Results for crystals of space group Cmcm: volume per atom and density

We look at 8 crystals of space group Cmcm in this table. The volume per atom and density were calculated with MACE-MPA-0, using MACE. The column for mean atomic mass needs no calculation. The formula gives it directly.

| crystal | volume per atom (Å³) | density (g/cm³) | mean atomic mass (u) |
|---|---|---|---|
| WSiGe | 14.352 | 10.975 | 94.9 |
| MgZrO3 | 12.425 | 4.371 | 32.7 |
| LaCrGe2 | 21.669 | 6.440 | 84.0 |
| CoMo3B3 | 10.276 | 8.754 | 54.2 |
| Mo3B | 13.122 | 9.449 | 74.7 |
| FeSO4 | 12.310 | 3.415 | 25.3 |
| LaFe2AsN | 14.452 | 7.802 | 67.9 |
| Nb3Mo | 17.491 | 8.893 | 93.7 |

Crystals with a larger volume per atom tend to have a higher mean atomic mass as well. LaCrGe2 and WSiGe break the pattern. LaCrGe2 has the larger volume per atom, at 21.669 Å³ against 14.352 Å³. Its mean atomic mass, 84.0 u, is lower than the 94.9 u of WSiGe. The largest volume per atom belongs to LaCrGe2 (21.669 Å³). The smallest volume per atom belongs to CoMo3B3 (10.276 Å³).